For 11 crystals of space group Cm that contain sulfur, the maximum zone-centre phonon frequency without LO shift, formation energy and volume per atom listed in the table are results of calculations carried out with UPET at the PET-OMat-S level.

| crystal | max. phonon at Γ, no LO shift (cm⁻¹) | formation energy (eV/atom) | volume per atom (Å³) |
|---|---|---|---|
| GeSb2Te2S2 | 310 | -0.086 | 30.93 |
| IrTeS | 359 | -0.249 | 21.02 |
| GaAuHg2Se3S | 286 | -0.260 | 27.08 |
| Co3Ni3Sn4S4 | 404 | -0.368 | 16.15 |
| HgPb3Se2S2 | 223 | -0.372 | 33.94 |
| Cd3Hg3SeS5 | 269 | -0.387 | 27.18 |
| ZnPb4Te3S2 | 222 | -0.400 | 32.81 |
| Ti2Pt2SeS7 | 407 | -0.776 | 20.00 |
| Mg2ZnHgS4 | 347 | -0.930 | 23.27 |
| LaYTa2S8 | 437 | -1.295 | 23.89 |
| Mg5Se2S3 | 353 | -1.347 | 24.57 |

On the whole, the maximum zone-centre phonon frequency without LO shift and the volume per atom move in opposite directions: where the maximum zone-centre phonon frequency without LO shift is higher, the volume per atom is usually smaller. One pair that goes against it is LaYTa2S8 and IrTeS. Although LaYTa2S8 has the higher maximum zone-centre phonon frequency without LO shift, 437 cm⁻¹ compared with 359 cm⁻¹, its volume per atom of 23.89 Å³ is larger than the 21.02 Å³ of IrTeS. ZnPb4Te3S2 has the lowest maximum zone-centre phonon frequency without LO shift in the table, 222 cm⁻¹, whereas that of LaYTa2S8, 437 cm⁻¹, is the highest. Those 4 crystals in the table that contain mercury show a mean maximum zone-centre phonon frequency without LO shift of 281 cm⁻¹, the rest one of 356 cm⁻¹.